**Minimum direct gaps of crystals of space group Imm2**

For 7 crystals of space group Imm2, the minimum direct gaps were calculated with rev-vdW-DF2 using CP2K, and the results are collected in the table below. Prior to these calculations, all structures had been relaxed using r2SCAN. Unlike the other columns, the mean atomic mass is taken from the formula rather than from the calculations.

```
crystal	minimum direct gap (eV)	mean atomic mass (u)
LaYAl2O6	4.1	37.78
Al2GaAsP2	1.6	43.43
Zn5TeSeS3	1.0	62.97
GaIn2AsP2	0.4	72.71
Cd5TeSeS3	0.4	86.48
Mg2SiH2O5	4.6	15.87
Al4GaSb5	1.0	78.65
```

Splitting the table, the 3 entries that contain gallium average 1.0 eV in minimum direct gap, compared with 2.5 eV for the others. The minimum direct gap and the mean atomic mass broadly move in opposite directions: entries whose minimum direct gap is larger mostly have a mean atomic mass that is lower. An exception is Al4GaSb5 compared with GaIn2AsP2: although the minimum direct gap of Al4GaSb5 is larger (1.0 eV against 0.4 eV), its mean atomic mass is higher (78.65 u against 72.71 u).